# Screening of crystals of space group R32 that contain oxygen by band gap, mean nearest-neighbour distance and density

Using VASP 6.6.1 with LDA, we computed the band gap, mean nearest-neighbour distance and density for a set of 11 crystals of space group R32 that contain oxygen, listed in the table that follows. The mean atomic mass listed for each crystal is fixed by its formula and is not an outcome of the calculations.

| crystal | band gap (eV) | mean nearest-neighbour distance (Å) | mean atomic mass (u) | density (g/cm³) |
|---|---|---|---|---|
| SiO2 | 5.531 | 1.61 | 20 | 2.1 |
| LaYCo2O6 | 0.000 | 1.97 | 44 | 7.2 |
| MgHfAl2O6 | 3.858 | 1.89 | 35 | 6.4 |
| SrZrAl2O6 | 3.584 | 1.94 | 33 | 5.5 |
| BaZrAl2O6 | 3.073 | 1.98 | 38 | 6.0 |
| ScGaO3 | 4.024 | 1.98 | 33 | 5.2 |
| SrTiAl2O6 | 1.904 | 1.90 | 29 | 4.9 |
| SrHfAl2O6 | 3.797 | 1.94 | 42 | 7.0 |
| ZrAl2PbO6 | 2.001 | 1.95 | 45 | 7.4 |
| KNO3 | 2.918 | 1.53 | 20 | 2.1 |
| HfAl2PbO6 | 2.277 | 1.95 | 54 | 8.8 |

The density and the mean atomic mass follow each other fairly well. A higher density usually means a higher mean atomic mass. Not every crystal fits, though. MgHfAl2O6 has a density of 6.4 g/cm³ against 6.0 g/cm³ for BaZrAl2O6, but its mean atomic mass, at 35 u, is lower than the 38 u of BaZrAl2O6. BaZrAl2O6 is the less dense of the two even though its atoms are heavier. The reason is that they take up more room, with a volume per atom of 10.56 Å³ against 9.11 Å³ for MgHfAl2O6.

With LDA, calculated band gaps tend to come out smaller than measured values.